# Table of band gap and shear modulus for crystals of space group P31m

For 10 crystals of space group P31m, the table shows the band gap and shear modulus. These were obtained from PBEsol calculations in Quantum ESPRESSO 7.5.

```
crystal	band gap (eV)	shear modulus (GPa)
GeSn5C6	1.248	97.70
Al5GaN6	3.684	116.83
MgZn5O6	1.130	40.35
Al2InSi3C3N3	2.919	128.45
Al2GaB3N6	3.837	141.52
AlGa3In2N6	1.229	85.45
Ge5SnC6	2.163	138.90
AlIn2Si3C3N3	2.267	113.24
Al6P5N	1.414	49.62
Cd6Te5S	0.569	13.97
```

Of all crystals in the table, Al2GaB3N6 has the highest shear modulus, at 141.52 GPa. The lowest shear modulus belongs to Cd6Te5S, at 13.97 GPa. Most crystals with a larger band gap also have a higher shear modulus. The rule is not strict. Al5GaN6 does not fit the pattern when set beside Ge5SnC6. Its band gap is larger (3.684 eV against 2.163 eV). Its shear modulus is lower (116.83 GPa against 138.90 GPa). The shear modulus averages 119.57 GPa over the 4 crystals that contain carbon. Over the rest it averages 74.62 GPa.